Band gap and electronic permittivity for a set of crystals of space group P-3m1

The band gap and electronic permittivity of 7 crystals of space group P-3m1 are collected here. Each value is the result of a calculation with LDA in Quantum ESPRESSO. Before these calculations, the structures had been relaxed with PBEsol.

| crystal | band gap (eV) | electronic relative permittivity |
|---|---|---|
| Be2CdN2 | 1.34 | 7.5 |
| CaBe2N2 | 1.83 | 5.7 |
| La2SeO2 | 2.27 | 5.7 |
| ZnBe2N2 | 3.34 | 6.0 |
| La2O3 | 3.75 | 4.8 |
| MgBe2N2 | 4.07 | 4.7 |
| Y2O3 | 4.10 | 4.5 |

The electronic permittivity ranges from 4.5 for Y2O3 to 7.5 for Be2CdN2. Where the electronic permittivity is higher, the band gap is mostly smaller. Compare ZnBe2N2 with CaBe2N2. With 6.0 against 5.7, ZnBe2N2 has the higher electronic permittivity. Its band gap, however, is larger, at 3.34 eV against 1.83 eV. Of the crystals listed, 3 contain oxygen. Their mean electronic permittivity is 5.0, while the remaining crystals average 6.0.